This table records the calculated volume per atom, density, formation energy and density of states near the Fermi level for 8 crystals of space group P4mm. All calculations were done with PBE in VASP 6.6.1.

| crystal | volume per atom (Å³) | density (g/cm³) | formation energy (eV/atom) | DOS within 0.2 eV of the Fermi level (states/eV per atom) |
|---|---|---|---|---|
| Co3Ni3Cu2 | 11.170 | 8.919 | 0.085 | 1.211 |
| Mn3Cd2Ni3C2 | 11.970 | 8.181 | 0.026 | 0.806 |
| Cd2Co3Ni3C2 | 11.390 | 8.773 | 0.042 | 0.778 |
| TiCoNiAg | 13.643 | 8.318 | -0.139 | 0.389 |
| NiRuSiGe | 12.871 | 8.401 | -0.285 | 0.362 |
| BaCaNb2O6 | 13.660 | 5.582 | -2.813 | 0.257 |
| Al3CuPtRh3 | 13.624 | 9.877 | -0.853 | 0.238 |
| ZrHf3C2N2 | 12.245 | 11.505 | -1.427 | 0.203 |

Co3Ni3Cu2 gave the highest formation energy of all the crystals listed (0.085 eV/atom), and BaCaNb2O6 gave the lowest formation energy (-2.813 eV/atom). The density of states near the Fermi level and the formation energy mostly rose together: crystals with a higher density of states near the Fermi level generally showed a higher formation energy. Mn3Cd2Ni3C2 did not follow this tendency. Its density of states near the Fermi level was higher than that of Cd2Co3Ni3C2 (0.806 states/eV per atom against 0.778 states/eV per atom), yet its formation energy was lower, at 0.026 eV/atom against 0.042 eV/atom. Splitting the table gave a mean formation energy of -0.054 eV/atom for the 5 crystals that contain nickel and of -1.698 eV/atom for the rest. We expected PBE to overestimate the volumes slightly, and therefore to give densities slightly below measured values.